Using VASP at the HSE06 level, the minimum direct gaps were computed for 11 crystals of space group P-3m1, and the table below reports them. Before these calculations, the crystal structures had been relaxed with a different method, r2SCAN. The mean atomic mass is not a calculated result. It follows directly from the chemical formula.

```
crystal     mean atomic mass (u)  minimum direct gap (eV)
La2O3                       65.2                    5.447
Ca2MgTe3                    81.2                    3.183
Sr2CaSe3                    75.4                    3.821
Ca2MgSe3                    56.9                    3.672
GaAu2BiO4                   92.1                    1.932
ScAuTe2                    124.3                    1.168
Cd3Se2S                     87.9                    1.176
Ca2MgS3                     33.4                    4.455
Ca2MgO3                     25.4                    5.994
BaHfSb2O8                   57.3                    4.304
Ba3HfSn2O9                  64.8                    4.615
```

Comparing the columns shows that a lower mean atomic mass mostly accompanies a larger minimum direct gap, even if the pattern has exceptions. The tendency does not hold for La2O3 and Ca2MgSe3. Here the crystal with the larger minimum direct gap is La2O3 (5.447 eV against 3.672 eV), but the mean atomic mass of La2O3 (65.2 u) is higher than that of Ca2MgSe3 (56.9 u). Of the crystals in the table, Ca2MgO3 has the largest minimum direct gap, at 5.994 eV, and ScAuTe2 the smallest minimum direct gap, at 1.168 eV. The series Ca2MgO3 5.994 eV, Ca2MgS3 4.455 eV, Ca2MgSe3 3.672 eV, Ca2MgTe3 3.183 eV differs in a single element that descends one group, and along it the minimum direct gap goes down each time.